Data on films that contain titanium: density of states near the Fermi level and work function

Listed here are 17 films that contain titanium with their density of states near the Fermi level and work function, all calculated with LDA using VASP 6.6.1. The structures used had previously been relaxed with PBEsol.

| crystal | crystal structure | film | DOS within 0.2 eV of the Fermi level (states/eV per atom) | work function (eV) |
|---|---|---|---|---|
| TiTaCN(11-20) | R3m | 9.2 Å | 0.36 | 3.9 |
| TiAlNiRu(110) | P4mm | 8.6 Å | 0.49 | 4.8 |
| Ti2Si3Ge(100) | C2 | 8.4 Å | 0.52 | 4.4 |
| Ti5Al2Sb8(101) | – | 11 Å, Al at the surface | 0.60 | 4.3 |
| ZrTiSi4(110) | F222 | 8.5 Å | 0.64 | 4.2 |
| TiSi2(100) | Fddd | 3.6 Å | 0.69 | 4.1 |
| TiVSi2Ge2(100) | C2 | 6.3 Å | 0.71 | 4.5 |
| TiNbSi2(010) | Cmmm | 9.0 Å | 0.71 | 4.1 |
| TiFe(110) | – | 12 Å, Fe at the surface | 0.72 | 4.7 |
| HfTiGe2(010) | Amm2 | 7.6 Å | 0.79 | 4.1 |
| TiAlCo2(110) | P4/mmm | 4.1 Å | 0.85 | 4.7 |
| Ti2FeOs(110) | – | 8 Å, Os at the surface | 0.86 | 5.1 |
| TiW2(001) | Fmmm | 20.0 Å | 1.00 | 5.3 |
| HfTiC(11-20) | R3m | 6.3 Å | 1.01 | 3.4 |
| TiMo2(010) | P2_1/m | 11.0 Å | 1.02 | 4.7 |
| Ti2N(001) | rutile | 6.0 Å | 1.10 | 3.4 |
| Ti3Ag(0001) | P6_3/mmc | 4.8 Å | 1.84 | 4.4 |

There is no evident connection here between work function and density of states near the Fermi level.